Calculated density of states near the Fermi level and change in volume per atom of point defects in crystals that contain aluminium

Below are the density of states near the Fermi level and change in volume per atom of 16 point defects in crystals that contain aluminium, as calculated using r2SCAN in GPAW.

\begin{tabular}{lrrrr}
\hline
crystal & crystal structure & defect & DOS within 0.4 eV of the Fermi level (states/eV per atom) & change in volume (\%) \\
\hline
Mo2AlN & P6\_3/mmc & 25\% P & 0.59 & 4.1 \\
Zn3Al5 & P2/m & 16.7\% Mg & 0.32 & 2.6 \\
CaAlSi & P-6m2 & Sn-doped, cell of 24 atoms & 0.33 & 2.3 \\
V2AlC & P6\_3/mmc & Pb-doped, cell of 32 atoms & 0.57 & 2.2 \\
Ti5Al10Ru & P4mm & 20\% Hf & 0.47 & 2.2 \\
Al & fcc & Hg-doped, cell of 27 atoms & 0.36 & 1.8 \\
AlInAs2 & P-3m1 & Cd-doped, cell of 36 atoms & 0.36 & 1.2 \\
LiAlGe & half-Heusler & Sb-doped, cell of 48 atoms & 0.10 & 1.2 \\
TiTaAlC & P-3m1 & Hf-doped, cell of 32 atoms & 0.31 & 1.2 \\
Nb2AlCu & Pmmm & 25\% Zn, +1\% biaxial strain in the (001) plane & 0.55 & 0.7 \\
Al13Os4 & C2/m & 7.69\% Ga & 0.23 & 0.1 \\
BaAl4 & I4/mmm & 20\% K & 0.24 & -0.7 \\
Ta3AlC2 & P6\_3/mmc & 16.7\% W & 0.30 & -0.9 \\
HfAl & P4/mmm & 25\% Nb & 0.58 & -2.9 \\
Li6AlCu & P-6m2 & 8.33\% Ag & 0.34 & -3.0 \\
CaAl2 & cubic Laves & 25\% Zr & 0.42 & -5.5 \\
\hline
\end{tabular}

The change in volume per atom and the density of states near the Fermi level do not appear to be related in any consistent way here. The largest change in volume per atom belongs to Mo2AlN with 25% P (4.1 %) and the smallest to CaAl2 with 25% Zr (−5.5 %).